**Crystals of space group P6_3/mmc: volume per atom and formation energy**

Here are 14 crystals of space group P6_3/mmc. The columns show volume per atom and formation energy. These are calculated values. The method is PBE, and the program is the unnamed code.

```json
[
  {"crystal": "CaIF", "volume per atom (Å³)": 37.71, "formation energy (eV/atom)": -2.6839},
  {"crystal": "BaCu", "volume per atom (Å³)": 36.13, "formation energy (eV/atom)": -0.0834},
  {"crystal": "Ba3SbN", "volume per atom (Å³)": 33.71, "formation energy (eV/atom)": -0.8695},
  {"crystal": "Hf3Ge2", "volume per atom (Å³)": 22.62, "formation energy (eV/atom)": -0.0975},
  {"crystal": "BaVS3", "volume per atom (Å³)": 22.35, "formation energy (eV/atom)": -1.3954},
  {"crystal": "Hf3Si2", "volume per atom (Å³)": 21.68, "formation energy (eV/atom)": -0.1257},
  {"crystal": "Ta6In5", "volume per atom (Å³)": 20.10, "formation energy (eV/atom)": 0.1965},
  {"crystal": "ScTl3C3", "volume per atom (Å³)": 17.65, "formation energy (eV/atom)": 1.0436},
  {"crystal": "Hf3C2", "volume per atom (Å³)": 15.32, "formation energy (eV/atom)": -0.7629},
  {"crystal": "Rh3Mo", "volume per atom (Å³)": 14.29, "formation energy (eV/atom)": -0.2588},
  {"crystal": "LaF3", "volume per atom (Å³)": 14.09, "formation energy (eV/atom)": -4.1201},
  {"crystal": "Nb3AlC2", "volume per atom (Å³)": 13.53, "formation energy (eV/atom)": -0.6239},
  {"crystal": "NbVN2", "volume per atom (Å³)": 9.77, "formation energy (eV/atom)": -1.0147},
  {"crystal": "VMoN2", "volume per atom (Å³)": 9.32, "formation energy (eV/atom)": -0.7872}
]
```

Among these crystals, CaIF has the largest volume per atom. VMoN2 has the smallest one. The formation energy and the volume per atom show no clear relation in this table.